The numbers below are calculated, not measured. They give Young's modulus, density, Poisson's ratio and elastic constant C12 for 19 crystals of space group P3m1, from SevenNet-0 runs in SevenNet.

```
crystal     Young's modulus (GPa)  density (g/cm³)  Poisson's ratio  C12 (GPa)
NbSi7C8                       271            3.662           0.2796        138
Zr4Hf2B5C                     227            7.671           0.2694         88
CoNiRh                        195            9.954           0.3637        196
NiPtRu2                       181           14.041           0.4003        269
NiCu3PtIr                     142           13.358           0.3699        190
TiTaNb2Co8                    134            9.687           0.3953        180
Al2Ga4AsN5                    113            5.051           0.3291        101
Al3CoCu                       110            4.771           0.3488         99
AlCuO2                         70            4.503           0.4014        107
Al3SbAs2                       64            3.821           0.3186         42
LiGa2AgO4                      64            5.196           0.3822         78
Ga3SbAs2                       50            5.182           0.3239         34
In2BAs3                        43            5.422           0.3722         45
Mg2TeS                         42            3.047           0.3297         33
In3SbAs2                       36            5.344           0.3462         29
In2NiAuPd2                     34           11.534           0.4554        126
Cd2TeS                         28            5.130           0.3782         33
Cd8Te4Se3S                     26            5.344           0.3812         31
KAlTe2                         11            3.361           0.3956         14
```

There is a rough trend. A higher elastic constant C12 mostly comes with a higher Young's modulus. Al3SbAs2 and In2NiAuPd2 are a counterexample. With 126 GPa against 42 GPa, In2NiAuPd2 has the higher elastic constant C12. But its Young's modulus is lower: 34 GPa, against 64 GPa for Al3SbAs2. The highest elastic constant C12 in the table belongs to NiPtRu2 (269 GPa). The lowest belongs to KAlTe2 (14 GPa). The series Al3SbAs2 42 GPa, Ga3SbAs2 34 GPa, In3SbAs2 29 GPa changes just one element, down a group. The elastic constant C12 drops each time.